### Minimum direct gap, ionisation energy and electron affinity across films with (010) faces

We look at 10 films with (010) faces. Their minimum direct gap, ionisation energy and electron affinity were calculated with rSCAN. The code was VASP. These calculations start from structures relaxed with PBEsol.

```
crystal,crystal structure,film,minimum direct gap (eV),ionisation energy (eV),electron affinity (eV)
RbC2N3(010),Pbcm,9.8 Å,4.9,6.487,1.6
HgPb3Te3Se(010),Amm2,6.1 Å,0.9,4.683,4.0
ZnCd3Se4(010),Cm,4.2 Å,2.6,6.219,3.6
CsRbCu2O4(010),Amm2,10.2 Å,1.2,3.779,2.9
HfO2(010),P2_1/c,10.3 Å,2.2,3.803,1.6
BiSbSe3(010),Cc,11.2 Å,1.2,5.137,4.0
Ga2AsP(010),Cm,17.6 Å,1.7,5.325,3.9
Bi2O3(010),P2_1/c,4.0 Å,3.5,5.575,2.1
AgBi2S3Br(010),P2_1/m,10.0 Å,1.4,5.496,4.1
Na2SO4(010),Fddd,9.8 Å,5.2,7.011,1.8
```

As a rule, a larger minimum direct gap comes with a higher ionisation energy. The rule is not strict. The tendency does not hold for HfO2(010) and BiSbSe3(010). The minimum direct gap is 2.2 eV for HfO2(010) and 1.2 eV for BiSbSe3(010). The ionisation energy is 3.803 eV for HfO2(010) and 5.137 eV for BiSbSe3(010), so lower for HfO2(010). The ionisation energy ranges from 3.779 eV for CsRbCu2O4(010) to 7.011 eV for Na2SO4(010).